This table gives calculated values of formation energy, band gap, density and volume per atom for 9 crystals that contain silver. The calculations were done with r2SCAN+D3(BJ) in VASP.

```
crystal	formation energy (eV/atom)	band gap (eV)	density (g/cm³)	volume per atom (Å³)
AgF2 (Pbca)	-1.30	0.0	5.926	13.623
AlAgO2 (R-3m)	-2.26	1.9	6.372	10.870
Ca3Ag3BiP2 (P-6)	-0.77	0.0	6.115	21.568
CaAg2H2Cl2 (P4/mmm)	-0.46	0.0	3.793	20.560
Ca3Ag3AsP2 (P-6)	-0.90	0.0	5.373	19.942
Ag2C2SN2O (Pm)	-0.02	2.3	4.008	16.356
LiAg2PS4 (I-42m)	-0.57	2.1	3.830	20.698
Ca3Ag3SbP2 (P-6)	-0.83	0.0	5.486	21.107
GaAgO2 (P4/mmm)	-0.87	0.0	6.896	12.618
```

The highest density in this table is that of GaAgO2, 6.896 g/cm³, while the lowest is that of CaAg2H2Cl2, 3.793 g/cm³. There is a tendency here: the higher the density, the lower the formation energy. It does not hold for every pair. Compared with Ca3Ag3AsP2, Ca3Ag3BiP2 has the higher density (6.115 g/cm³ against 5.373 g/cm³), yet its formation energy of −0.77 eV/atom is higher than the −0.90 eV/atom of Ca3Ag3AsP2. The series Ca3Ag3AsP2 5.373 g/cm³, Ca3Ag3SbP2 5.486 g/cm³, Ca3Ag3BiP2 6.115 g/cm³ changes just one element, going down a group of the periodic table. At each step, the density increases.